Each of the 7 crystals of space group P6/mmm that contain gold in this table has its density, density of states near the Fermi level and lattice parameter a given, calculated with r2SCAN in VASP 6.6.1.

\begin{tabular}{lrrr}
\hline
crystal & density (g/cm³) & DOS within 0.2 eV of the Fermi level (states/eV per atom) & a (Å) \\
\hline
NbAu2 & 15.64 & 0.3 & 4.6612 \\
ThAu2 & 15.24 & 0.6 & 4.7763 \\
NaAu5 & 13.59 & 0.2 & 5.5799 \\
RbAu5 & 13.43 & 0.2 & 5.8496 \\
KAu5 & 13.22 & 0.2 & 5.7395 \\
LaAu2 & 12.13 & 0.7 & 4.7491 \\
SrAu2 & 10.46 & 0.3 & 4.7591 \\
\hline
\end{tabular}

Crystals with a higher density of states near the Fermi level mostly have a smaller lattice parameter a. NbAu2 and ThAu2 are one counterexample. The density of states near the Fermi level of ThAu2 (0.6 states/eV per atom) is higher than that of NbAu2 (0.3 states/eV per atom), but the lattice parameter a of ThAu2 (4.7763 Å) is larger than that of NbAu2 (4.6612 Å). Swapping one element for the next one down its group raises the lattice parameter a each time: NaAu5 5.5799 Å, KAu5 5.7395 Å, RbAu5 5.8496 Å.